Calculated Fermi velocity and density for 15 elemental crystals follow. Method: rev-vdW-DF2, program: Quantum ESPRESSO.

```
crystal  structure  mean Fermi velocity (×10⁵ m/s)  density (g/cm³)
P            P-3m1                            6.68            2.676
Se           Pm-3m                           15.95            5.842
Cl          I4/mmm                           11.21            2.593
Ag             fcc                           14.12           10.354
Sb           Pm-3m                           15.82            6.773
As           Pm-3m                           16.48            6.169
In           Pm-3m                           12.96            6.609
Sn          I4/mmm                           14.81            7.108
In             fcc                           13.73            7.085
Cd          I4/mmm                           14.04            8.289
Ru             hcp                            6.41           12.374
In          I4/mmm                           14.31            7.050
Br          I4/mmm                           12.19            4.610
Bi           Pm-3m                           16.46           10.020
Cu             fcc                           11.01            9.161
```

The table gives no clear connection between density and Fermi velocity.